In the table below are the c-axis Drude plasma energy and formation energy of 8 crystals of space group P3m1. These values were not taken from elsewhere but calculated by us with r2SCAN in the unnamed code. No calculation stands behind the mean atomic mass, which we obtained from the formula of each crystal.

| crystal | c-axis Drude plasma energy (eV) | mean atomic mass (u) | formation energy (eV/atom) |
|---|---|---|---|
| NbGaN2 | 4.0 | 47.66 | -0.558 |
| GaCu | 8.1 | 66.63 | 0.091 |
| NbMoN | 7.3 | 67.62 | -0.514 |
| Al3CoNiRu | 4.2 | 49.94 | -0.659 |
| TiTaSi | 1.4 | 85.63 | -0.055 |
| TiNbGe | 1.8 | 71.13 | -0.072 |
| CuAuPdSn2 | 4.7 | 120.87 | -0.161 |
| NbVSi | 4.5 | 57.31 | 0.035 |

Of all the entries, GaCu shows the highest c-axis Drude plasma energy, namely 8.1 eV, and TiTaSi the lowest, namely 1.4 eV. The c-axis Drude plasma energy and the formation energy do not appear to be connected in any clear way for these crystals.